**Point defects in crystals that contain titanium: defect formation energy and density of states near the Fermi level**

Calculated quantities: defect formation energy and density of states near the Fermi level. Set: 7 point defects in crystals that contain titanium. Method: r2SCAN. Program: unnamed code.

```
crystal      crystal structure                                                                   defect  defect formation energy (eV)  DOS within 0.4 eV of the Fermi level (states/eV per atom)
Hf2Ti5N7                  C2/m                                N vacancy (site 4 of 4), cell of 27 atoms                          3.35                                                       0.41
Zr2HfTiSi8                  Cm                               Zr vacancy (site 2 of 2), cell of 35 atoms                          3.46                                                       0.23
TiMo                      Cmmm                                      Ti-on-Mo antisite, cell of 32 atoms                          0.01                                                       1.10
HfTiSi2Ge2                F222                                         C interstitial, cell of 37 atoms                          1.40                                                       0.32
Zr3TiPt4Si4                 Pm  Ti-on-Zr antisite (next to 6 Pt, 5 Si, 2 Ti and 2 Zr), cell of 24 atoms                          0.58                                                       0.32
Ti3TaSi8                    Cm                               Si vacancy (site 1 of 6), cell of 23 atoms                          0.13                                                       0.27
TiCo6Mo                  P-6m2                                         H interstitial, cell of 25 atoms                          0.06                                                       0.84
```

Defect formation energy ranges from 0.01 eV for the Ti-on-Mo antisite in TiMo to 3.46 eV for the Zr vacancy in Zr2HfTiSi8. A higher density of states near the Fermi level is mostly accompanied by a lower defect formation energy. The N vacancy in Hf2Ti5N7 and the Si vacancy in Ti3TaSi8 deviate from this tendency. The N vacancy in Hf2Ti5N7 has the higher density of states near the Fermi level of the two (0.41 states/eV per atom against 0.27 states/eV per atom), yet its defect formation energy is higher than that of the Si vacancy in Ti3TaSi8 (3.35 eV against 0.13 eV). Defect energies are for neutral defects and for atoms exchanged with the pure elements.